## Crystals that contain antimony: elastic constant C12 and elastic constant C44

This table holds calculated elastic constant C12 and elastic constant C44 for 19 crystals that contain antimony. The method is LDA, and the program is CP2K. The column of mean atomic mass follows directly from each formula.

| crystal | structure | mean atomic mass (u) | C12 (GPa) | C44 (GPa) |
|---|---|---|---|---|
| Al2InSb3 | I-4m2 | 89 | 23.1 | 36 |
| In4SbAsP2 | P-42m | 90 | 47.9 | 36 |
| ScSbO4 | I4_1/amd | 38 | 88.6 | 68 |
| SbI3 | P-31m | 126 | 9.7 | 4 |
| B3SbAs2 | I-4m2 | 51 | 22.5 | 135 |
| GaB2SbAs2 | P3m1 | 60 | 47.5 | 68 |
| Ga3SbAs2 | I-4m2 | 80 | 24.9 | 50 |
| AlIn2Sb2As | P3m1 | 96 | 36.5 | 23 |
| Bi2SbS3 | P3m1 | 106 | 38.6 | 35 |
| BiSb3S6 | R3m | 77 | 32.6 | 36 |
| In3SbAs2 | I-4m2 | 103 | 26.8 | 33 |
| GaIn2Sb3 | I-4m2 | 111 | 23.4 | 32 |
| Al3SbAs2 | I-4m2 | 59 | 26.5 | 49 |
| In3SbP2 | P3m1 | 88 | 41.9 | 24 |
| AlSbPN | R3m | 48 | 99.0 | 49 |
| GaIn2SbP2 | P3m1 | 81 | 43.1 | 29 |
| GaSb | zinc blende | 96 | 39.3 | 43 |
| In2SbP | R-3m | 96 | 52.7 | 39 |
| ScSb3Te2Se4 | R3m | 98 | 27.2 | 25 |

A higher elastic constant C44 tends to go with a lower mean atomic mass. Bi2SbS3 and In3SbP2 break the pattern. The elastic constant C44 of Bi2SbS3 is higher (35 GPa against 24 GPa), but its mean atomic mass is higher (106 u against 88 u). One element changes down a group, yet the elastic constant C44 rises at some steps and falls at others (B3SbAs2 135 GPa, Al3SbAs2 49 GPa, Ga3SbAs2 50 GPa, In3SbAs2 33 GPa).